Change in volume per atom, distance to the site's neighbours and maximum gap near the Fermi level of point defects in crystals that contain scandium

The table lists the change in volume per atom, distance to the site's neighbours and maximum gap near the Fermi level of 7 point defects in crystals that contain scandium, calculated with PBEsol in VASP 6.6.1.

\begin{tabular}{lrrrrr}
\hline
crystal & crystal structure & defect & change in volume (\%) & mean distance to neighbours (Å) & max. gap near the Fermi level (eV) \\
\hline
Y2Sc2InN5 & R-3m & 6.67\% Se & 4.276 & 2.5577 & 0.6 \\
ScInN2 & R-3m & C-doped, cell of 28 atoms & 0.781 & 2.2866 & 1.7 \\
ScGaInN3 & P3m1 & 8.33\% O & 0.705 & 2.2599 & 1.5 \\
Sc5GaN6 & C2/m & Zr-doped, cell of 36 atoms & 0.248 & 2.2127 & 0.3 \\
Sc2AlIn3N6 & Pm & Si-doped, cell of 24 atoms & -0.272 & 2.1685 & 1.8 \\
ScAl2InO6 & R3 & Co-doped, cell of 40 atoms & -0.281 & 1.9286 & 1.6 \\
Sc2SnPbO6 & R3 & Ti-doped, cell of 30 atoms & -0.750 & 2.0005 & 0.9 \\
\hline
\end{tabular}

Si-doped Sc2AlIn3N6 has the largest maximum gap near the Fermi level in the table, 1.8 eV, and Zr-doped Sc5GaN6 the smallest, 0.3 eV. In this table, maximum gap near the Fermi level and distance to the site's neighbours show no clear relation.